Comparing crystals that contain hydrogen by mean nearest-neighbour distance and maximum zone-centre phonon frequency without LO shift

Using PET-OMat-S in UPET, we calculated the mean nearest-neighbour distance and maximum zone-centre phonon frequency without LO shift of 11 crystals that contain hydrogen, and the results are collected in the table below. Unlike the other columns, the mean atomic mass was not calculated but simply read off the chemical formula.

| crystal | structure | mean atomic mass (u) | mean nearest-neighbour distance (Å) | max. phonon at Γ, no LO shift (cm⁻¹) |
|---|---|---|---|---|
| NaCuH2S2 | Pccm | 25.45 | 1.7711 | 2489 |
| Ba3ReH7 | P6_3/mmc | 55.02 | 2.1144 | 1673 |
| V2SiSnH2 | Pmm2 | 41.78 | 2.0826 | 1497 |
| BaTiH2S2 | Pmm2 | 41.89 | 2.1986 | 1466 |
| BaTiH2Se2 | Pmm2 | 57.53 | 2.2645 | 1390 |
| NbH2 | fluorite | 31.64 | 1.9829 | 1284 |
| Mg3H3N | Pm-3m | 12.85 | 2.1101 | 1002 |
| Cs3NaH4 | Pmmm | 53.22 | 2.9194 | 767 |
| Li2HCl | R-3m | 12.58 | 2.3183 | 743 |
| SbTe3H | R-3 | 101.11 | 2.4286 | 689 |
| NaH | rock salt | 12.00 | 2.4155 | 469 |

As a loose trend, the mean nearest-neighbour distance is smaller in those crystals whose maximum zone-centre phonon frequency without LO shift is higher. The comparison of Ba3ReH7 with NbH2 goes against the trend. With 1673 cm⁻¹ to 1284 cm⁻¹, Ba3ReH7 has the higher maximum zone-centre phonon frequency without LO shift, but with 2.1144 Å to 1.9829 Å, its mean nearest-neighbour distance is the larger of the two. BaTiH2S2 and Mg3H3N break the pattern too: BaTiH2S2 has the higher maximum zone-centre phonon frequency without LO shift (1466 cm⁻¹ against 1002 cm⁻¹), yet its mean nearest-neighbour distance, at 2.1986 Å, is larger than that of Mg3H3N (2.1101 Å). Of all the crystals here, NaCuH2S2 has the highest maximum zone-centre phonon frequency without LO shift, at 2489 cm⁻¹, and NaH the lowest maximum zone-centre phonon frequency without LO shift, at 469 cm⁻¹.